Below you'll find 6 films that contain mercury with their minimum direct gap, ionisation energy, surface energy and electron affinity. These are calculated values. The method was PBEsol, run in GPAW 26.7.0 with local orbitals.

```
crystal	crystal structure	film	minimum direct gap (eV)	ionisation energy (eV)	surface energy (J/m²)	electron affinity (eV)
CdHgTeS(11-20)	P3m1	4.4 Å	2.0	5.53	0.23	3.5
Cd2HgTe2Se(11-20)	P3m1	4.5 Å	1.9	5.28	0.27	3.4
ZnHgS2(11-20)	P3m1	5.9 Å	1.8	6.03	0.38	4.2
MgHgTeSe(11-20)	P3m1	8.9 Å	1.3	5.71	0.27	4.4
HgTe(110)	zinc blende	6.9 Å	0.8	4.82	0.25	4.0
HgSe(10-10)	wurtzite	11.3 Å	0.3	5.26	0.22	4.9
```

Crystals with a higher surface energy mostly have a higher ionisation energy as well. It is a tendency, not a strict rule. Against this, Cd2HgTe2Se(11-20) has a higher surface energy than CdHgTeS(11-20) (0.27 J/m² against 0.23 J/m²). Its ionisation energy, 5.28 eV, is lower than that of CdHgTeS(11-20), 5.53 eV. The highest surface energy belongs to ZnHgS2(11-20), with 0.38 J/m². The lowest belongs to HgSe(10-10), with 0.22 J/m².